# Point defects in crystals that contain indium: calculated substitution energy and density of states near the Fermi level

Using GPAW with LDA, we calculated the substitution energy and density of states near the Fermi level of 10 point defects in crystals that contain indium, and the results are collected in the table.

```
crystal      crystal structure                                                                defect  substitution energy (eV)  DOS within 0.4 eV of the Fermi level (states/eV per atom)
InIrBi            half-Heusler                                            Sb-doped, cell of 24 atoms                    −0.467                                                      0.470
GaInSb2                    R3m                                            As-doped, cell of 28 atoms                    −0.027                                                      0.059
GaInSbAs                   R3m  Sn-doped, +1.5% biaxial strain in the (0001) plane, cell of 28 atoms                     0.369                                                      0.159
Al2In2Sb3As                R3m                                            Cd-doped, cell of 32 atoms                     0.369                                                      0.108
Li5InTl                    R3m                                            Cd-doped, cell of 28 atoms                     0.378                                                      0.332
In                      I4/mmm                                            Al-doped, cell of 27 atoms                     0.424                                                      0.422
Ga2InSbAs2                P3m1                                            Bi-doped, cell of 24 atoms                     0.442                                                      0.054
AlInSbAs                  P3m1                                            Sn-doped, cell of 36 atoms                     0.547                                                      0.113
Al3InC3                  P-6m2                                            Pb-doped, cell of 28 atoms                     0.569                                                      0.273
In2SbP                    P3m1  Si-doped, +0.5% biaxial strain in the (0001) plane, cell of 36 atoms                     0.779                                                      0.114
```

Comparing density of states near the Fermi level with substitution energy across the entries reveals no clear pattern.

The defects are neutral, and their energies are for atoms exchanged with the pure elements.